Table of lattice parameter a and minimum direct gap for crystals of space group P-43m

Below are the lattice parameter a and minimum direct gap of 20 crystals of space group P-43m. The calculations used WC as implemented in SIESTA.

```json
[
  {"crystal": "TaCu3S4", "a (Å)": 5.47, "minimum direct gap (eV)": 2.414},
  {"crystal": "Mg3ZnTe4", "a (Å)": 6.35, "minimum direct gap (eV)": 2.056},
  {"crystal": "TaCu3Se4", "a (Å)": 5.63, "minimum direct gap (eV)": 2.042},
  {"crystal": "Y3ZnTlP4", "a (Å)": 6.40, "minimum direct gap (eV)": 1.672},
  {"crystal": "Al3InP4", "a (Å)": 5.60, "minimum direct gap (eV)": 1.633},
  {"crystal": "TaCu3Te4", "a (Å)": 5.89, "minimum direct gap (eV)": 1.544},
  {"crystal": "VCu3S4", "a (Å)": 5.33, "minimum direct gap (eV)": 1.411},
  {"crystal": "Cd3PbTe4", "a (Å)": 6.66, "minimum direct gap (eV)": 1.362},
  {"crystal": "Al3InAs4", "a (Å)": 5.81, "minimum direct gap (eV)": 1.314},
  {"crystal": "VCu3Se4", "a (Å)": 5.51, "minimum direct gap (eV)": 1.235},
  {"crystal": "AlIn3P4", "a (Å)": 5.81, "minimum direct gap (eV)": 1.226},
  {"crystal": "GaAl3As4", "a (Å)": 5.71, "minimum direct gap (eV)": 1.222},
  {"crystal": "Hg3PbTe4", "a (Å)": 6.64, "minimum direct gap (eV)": 1.002},
  {"crystal": "Al3InSb4", "a (Å)": 6.28, "minimum direct gap (eV)": 0.952},
  {"crystal": "VCu3Te4", "a (Å)": 5.79, "minimum direct gap (eV)": 0.919},
  {"crystal": "ZnCd3Te4", "a (Å)": 6.41, "minimum direct gap (eV)": 0.798},
  {"crystal": "ZnCd3Se4", "a (Å)": 6.00, "minimum direct gap (eV)": 0.719},
  {"crystal": "Al3GaSb4", "a (Å)": 6.18, "minimum direct gap (eV)": 0.678},
  {"crystal": "Ga4As3P", "a (Å)": 5.65, "minimum direct gap (eV)": 0.633},
  {"crystal": "Si3As4", "a (Å)": 5.33, "minimum direct gap (eV)": 0.589}
]
```

Sorting the rows by minimum direct gap leaves the lattice parameter a without any recognisable pattern. The minimum direct gap is largest for TaCu3S4, at 2.414 eV, and smallest for Si3As4, at 0.589 eV.

For the 3 entries that contain tantalum, the mean minimum direct gap comes to 2.000 eV. The other entries average 1.142 eV. In the series Al3InP4 1.633 eV, Al3InAs4 1.314 eV, Al3InSb4 0.952 eV, one element moves down its group and the minimum direct gap falls at each step.